## Crystals of space group P-4m2, calculated net spin moment per atom and Fermi velocity

Listed below are 6 crystals of space group P-4m2 together with their net spin moment per atom and Fermi velocity. All values were calculated with PBEsol using Quantum ESPRESSO 7.5.

| crystal | net moment per atom (μB) | mean Fermi velocity (×10⁵ m/s) |
|---|---|---|
| MgCuO2 | 0.2 | 1.6 |
| CrFeN2 | 0.1 | 2.0 |
| Mn2NCl | 1.3 | 2.3 |
| VGe2Sn | 0.2 | 2.3 |
| MnHgTe2 | 1.2 | 3.2 |
| VFeN2 | 0.2 | 2.2 |

When the crystals are compared by net spin moment per atom, those with the larger values are mostly found to have a higher Fermi velocity too. An exception is found for MgCuO2 and CrFeN2: the net spin moment per atom of MgCuO2 is larger (0.2 μB against 0.1 μB), yet its Fermi velocity is lower (1.6 ×10⁵ m/s against 2.0 ×10⁵ m/s). Of all crystals in the table, MgCuO2 has the lowest Fermi velocity (1.6 ×10⁵ m/s) and MnHgTe2 the highest (3.2 ×10⁵ m/s).